### Distance to the site's neighbours and change in volume per atom of iridium-doped crystals

Calculated distance to the site's neighbours and change in volume per atom are given for 11 iridium-doped crystals. The calculations were done with HSE06 in the unnamed code.

| crystal | crystal structure | defect | mean distance to neighbours (Å) | change in volume (%) |
|---|---|---|---|---|
| Au5Sn | R32 | Ir-doped, cell of 24 atoms | 2.9136 | −0.961 |
| Au | fcc | Ir-doped, cell of 27 atoms | 2.8826 | −0.840 |
| Ag | fcc | Ir-doped, cell of 27 atoms | 2.8795 | −1.206 |
| Al | Immm | Ir-doped, cell of 48 atoms | 2.7570 | −1.173 |
| AuSn | NiAs type | Ir-doped, cell of 32 atoms | 2.7477 | −1.898 |
| Al6CoRh2Ru3 | Cmmm | Ir-doped, cell of 48 atoms | 2.5948 | 0.556 |
| GaSb | zinc blende | Ir-doped, cell of 32 atoms | 2.5351 | −0.436 |
| CoSi2 | fluorite | Ir-doped, cell of 24 atoms | 2.4241 | 2.667 |
| TiCo2 | cubic Laves | Ir-doped, cell of 24 atoms | 2.3998 | 2.123 |
| Al2O3 | R-3c | Ir-doped, cell of 40 atoms | 2.0266 | 1.982 |
| Ta2O5 | C2/c | Ir-doped, cell of 28 atoms | 1.9605 | −0.790 |

Of all entries, the distance to the site's neighbours of Ir-doped Au5Sn is largest (2.9136 Å). That of Ir-doped Ta2O5 is smallest (1.9605 Å). On the whole, the change in volume per atom is smaller in crystals whose distance to the site's neighbours is larger. The trend is not without exceptions.

One exception is Ir-doped Au5Sn compared with Ir-doped AuSn: Ir-doped Au5Sn has the larger distance to the site's neighbours of the two (2.9136 Å against 2.7477 Å), yet its change in volume per atom is larger (−0.961 % against −1.898 %). The same kind of deviation is also seen when Ir-doped CoSi2 is compared with Ir-doped Ta2O5. A larger distance to the site's neighbours is computed for Ir-doped CoSi2 (2.4241 Å against 1.9605 Å). Even so, a larger change in volume per atom is computed for Ir-doped CoSi2 (2.667 %) than for Ir-doped Ta2O5 (−0.790 %). Of these crystals, 3 contain gold. Their mean distance to the site's neighbours is 2.8480 Å. For the others, it is 2.4472 Å.